What follows is a table of bulk modulus and mean nearest-neighbour distance for 9 crystals that contain hafnium, computed with the chgnet package at the CHGNet 0.3.0 level.

| crystal | structure | bulk modulus (GPa) | mean nearest-neighbour distance (Å) |
|---|---|---|---|
| Hf4C3N | Pm-3m | 273.07 | 2.3097 |
| HfC | rock salt | 237.68 | 2.3251 |
| HfGeO4 | R-3m | 232.97 | 2.1316 |
| HfO2 | P4_2/mnm | 215.81 | 2.0968 |
| HfWO5 | Pmma | 198.03 | 1.9418 |
| Hf2WSiO8 | P2 | 195.66 | 1.9175 |
| Hf2TiTaO8 | P2 | 148.19 | 2.0133 |
| ZrHfNbMoO8 | P2 | 134.12 | 2.0394 |
| ZrHfTa2O8 | C222 | 124.33 | 2.0405 |

Looking at the bulk modulus and the mean nearest-neighbour distance side by side, the two tend to increase together: a higher bulk modulus mostly comes with a larger mean nearest-neighbour distance. Set against ZrHfTa2O8, HfWO5 breaks the pattern: with 198.03 GPa its bulk modulus is higher than the 124.33 GPa of ZrHfTa2O8, but with 1.9418 Å its mean nearest-neighbour distance is smaller than the 2.0405 Å of ZrHfTa2O8. The bulk modulus is highest for Hf4C3N, with 273.07 GPa, and lowest for ZrHfTa2O8, with 124.33 GPa.

Whether every crystal in this set can be made is not something these calculations reveal, and some of the structures exist only on paper.